**Minimum direct gaps across crystals of space group Cm that contain nitrogen**

For 7 crystals of space group Cm that contain nitrogen, the table gives the minimum direct gaps as calculated with LAK in VASP. Relaxation of the structures was done earlier with PBE, not with the method used here. Mean atomic masses come from the formulas, not from the calculations.

\begin{tabular}{lrr}
\hline
crystal & mean atomic mass (u) & minimum direct gap (eV) \\
\hline
AlB2N3 & 15.10 & 3.470 \\
Al2B3N5 & 15.64 & 3.830 \\
Al2GaN3 & 27.62 & 4.084 \\
YAlGaN3 & 37.94 & 3.221 \\
Al4Ga4P7N & 38.60 & 0.863 \\
Al3GaIn4N8 & 45.13 & 1.395 \\
GaInN2 & 53.14 & 1.009 \\
\hline
\end{tabular}

A larger minimum direct gap tends to go with a lower mean atomic mass. Al2GaN3 goes against this: its minimum direct gap is larger than that of AlB2N3 (4.084 eV against 3.470 eV), yet its mean atomic mass is higher (27.62 u against 15.10 u). Al2GaN3 tops the table in minimum direct gap with 4.084 eV, while Al4Ga4P7N is at the bottom with 0.863 eV.